### Table: volume per atom, density and band gap of crystals that contain tellurium

Calculated volume per atom, density and band gap for 8 crystals that contain tellurium are tabulated here. Method: MS-B86bl, program: VASP.

\begin{tabular}{lrrrr}
\hline
crystal & structure & volume per atom (Å³) & density (g/cm³) & band gap (eV) \\
\hline
Bi2Te3 & R-3m & 32.763 & 8.12 & 0.0 \\
CdTe & rock salt & 28.006 & 7.12 & 0.0 \\
SnPbTe2 & R3m & 34.526 & 6.99 & 0.3 \\
SnPbTeSe & Pc & 32.272 & 6.85 & 0.5 \\
SnPbTeSe & Pm & 32.441 & 6.81 & 0.4 \\
TeO3 & R-3c & 12.094 & 6.03 & 1.4 \\
Cd3Te2Se & Imm2 & 33.446 & 5.56 & 0.7 \\
ZnTe & zinc blende & 29.003 & 5.52 & 1.4 \\
\hline
\end{tabular}

As a rule, though not without exceptions, a crystal with a larger band gap has a lower density. SnPbTeSe (Pc) and SnPbTeSe (Pm) run against this: SnPbTeSe (Pc) has the larger band gap (0.5 eV against 0.4 eV), yet its density is higher, 6.85 g/cm³ against 6.81 g/cm³. Bi2Te3 has the highest density (8.12 g/cm³), ZnTe the lowest (5.52 g/cm³).